Using Quantum ESPRESSO 7.5 with PBEsol, the distance to the site's neighbours and change in volume per atom were calculated for 13 point defects in crystals that contain titanium, and the results are gathered in the table.

```
crystal	crystal structure	defect	mean distance to neighbours (Å)	change in volume (%)
Sr2ZrTiO6	I4/m	Cl-doped, cell of 30 atoms	2.429	3.835
LiTi2O4	spinel	12.5% B	2.145	3.747
Ti3VC2N2	R3m	12.5% S	2.311	3.071
ZrTi3N4	Pm-3m	Pb-doped, cell of 32 atoms	2.212	2.011
Ti2AlNi2Sb	R3m	Zr-doped, cell of 24 atoms	2.774	1.576
Ti2CN	R-3m	25% W	2.158	1.555
TiMoP	Pmn2_1	25% W	2.643	-0.036
Ti3Al	P6_3/mmc	Ge-doped, cell of 24 atoms	2.807	-0.745
Ti2Ta2NbC5	R3m	20% N	2.219	-0.833
ZrTiN2	R-3m	25% V	2.139	-0.880
Ti4TaC5	R-3m	20% N	2.184	-0.906
Zr2HfTiO8	Pm	Cl-doped, cell of 24 atoms	2.539	-0.976
Ba2HfTiO6	Fm-3m	Fe-doped, cell of 40 atoms	1.936	-1.304
```

Among these crystals, Cl-doped Sr2ZrTiO6 has the largest change in volume per atom at 3.835 %, while Fe-doped Ba2HfTiO6 has the smallest at -1.304 %. For these crystals, the change in volume per atom and the distance to the site's neighbours appear to vary independently of each other. With a change in volume per atom of 1.576 % for Zr-doped Ti2AlNi2Sb and 1.555 % for Ti2CN with 25% W, the two are almost alike in this respect, but their distance to the site's neighbours is quite different: 2.774 Å against 2.158 Å.